The following table holds the elastic constant C11 and basal-plane lattice thermal conductivity at 300 K of 8 crystals that contain arsenic. All values come from calculations with r2SCAN in the unnamed code.

| crystal | structure | C11 (GPa) | basal-plane lattice thermal conductivity at 300 K (W/(m K)) |
|---|---|---|---|
| CdPbAs2 | I-42d | 65.75 | 8.34 |
| CdSnAs2 | I-42d | 77.58 | 9.10 |
| CdGeAs2 | I-42d | 92.51 | 7.40 |
| In2CuAsSe2 | I-4m2 | 101.41 | 8.00 |
| Al3GaIn2As6 | P3m1 | 121.85 | 25.71 |
| AlIn2AsP2 | P3m1 | 125.04 | 38.49 |
| GaAlAs2 | P3m1 | 140.68 | 42.88 |
| Al6AsN5 | P31m | 322.16 | 49.34 |

Among the crystals, Al6AsN5 reaches the highest basal-plane lattice thermal conductivity at 300 K with 49.34 W/(m K), while CdGeAs2 shows the lowest basal-plane lattice thermal conductivity at 300 K with 7.40 W/(m K). The basal-plane lattice thermal conductivity at 300 K and the elastic constant C11 tend to move together: where the basal-plane lattice thermal conductivity at 300 K is higher, the elastic constant C11 is usually higher too. CdPbAs2 departs from this tendency. Its basal-plane lattice thermal conductivity at 300 K is higher than that of CdGeAs2 (8.34 W/(m K) against 7.40 W/(m K)), but its elastic constant C11 is lower (65.75 GPa against 92.51 GPa). For the 4 crystals that contain aluminium, the mean basal-plane lattice thermal conductivity at 300 K is 39.11 W/(m K), compared with 8.21 W/(m K) for the rest. The series CdGeAs2 7.40 W/(m K), CdSnAs2 9.10 W/(m K), CdPbAs2 8.34 W/(m K) replaces one element by its heavier group neighbours, and the basal-plane lattice thermal conductivity at 300 K goes up and down along the way.